We calculated the band gap and ionisation energy of 9 films with (11-20) faces that contain sulfur with PBE, using VASP. The results are collected in the table.

```
crystal,crystal structure,film,band gap (eV),ionisation energy (eV)
MnCdS2(11-20),R3m,6.1 Å,0.326,4.727
CdZnS2(11-20),P3m1,4.0 Å,2.643,6.264
Pb4SeS3(11-20),R-3m,10.7 Å,0.245,4.449
Zn4CdTeS4(11-20),R3m,6.0 Å,1.906,5.678
NaBiSeS(11-20),R3m,4.1 Å,2.137,4.904
Al2CS(11-20),R3m,3.5 Å,1.851,4.876
Zn2SeS(11-20),R3m,4.0 Å,2.617,5.975
Hg5Te2Se2S(11-20),R3m,9.0 Å,0.673,5.240
CdS(11-20),wurtzite,10.5 Å,1.730,6.056
```

No crystal in the table exceeds the ionisation energy of CdZnS2(11-20), which is 6.264 eV, and none falls below that of Pb4SeS3(11-20), which is 4.449 eV. In most cases, the crystals with a higher ionisation energy are also those with a larger band gap. The tendency does not hold for CdS(11-20) and NaBiSeS(11-20). With 6.056 eV against 4.904 eV, CdS(11-20) has the higher ionisation energy, but with 1.730 eV against 2.137 eV, its band gap is smaller.